Computed density and lattice parameter a for a set of crystals of space group I-42d

I calculated the density and lattice parameter a of 10 crystals of space group I-42d with vdW-DF-C09, using SIESTA, and the values are collected below.

| crystal | density (g/cm³) | a (Å) |
|---|---|---|
| CaGeN2 | 4.47 | 5.495 |
| GaCuSe2 | 5.41 | 5.643 |
| AgGaS2 | 4.66 | 5.744 |
| CdGeP2 | 4.51 | 5.765 |
| CdGeAs2 | 5.40 | 6.007 |
| GaCuTe2 | 5.79 | 6.065 |
| AlCuTe2 | 5.16 | 6.066 |
| InCuTe2 | 5.88 | 6.246 |
| GaAgTe2 | 5.80 | 6.374 |
| AgInTe2 | 5.85 | 6.492 |

The highest density I found is that of InCuTe2 (5.88 g/cm³). The lowest density is that of CaGeN2 (4.47 g/cm³). In general, where the density is higher, the lattice parameter a tends to be larger too. GaCuSe2 and CdGeP2 go against this. GaCuSe2 has the higher density of the two (5.41 g/cm³ against 4.51 g/cm³), but its lattice parameter a of 5.643 Å is smaller than the 5.765 Å of CdGeP2. In the series AlCuTe2 5.16 g/cm³, GaCuTe2 5.79 g/cm³, InCuTe2 5.88 g/cm³, where one element moves down a group, the density rises at each step. Split by whether they contain tellurium, the crystals give mean densities of 5.70 g/cm³ (the 5 that do) and 4.89 g/cm³ (the rest).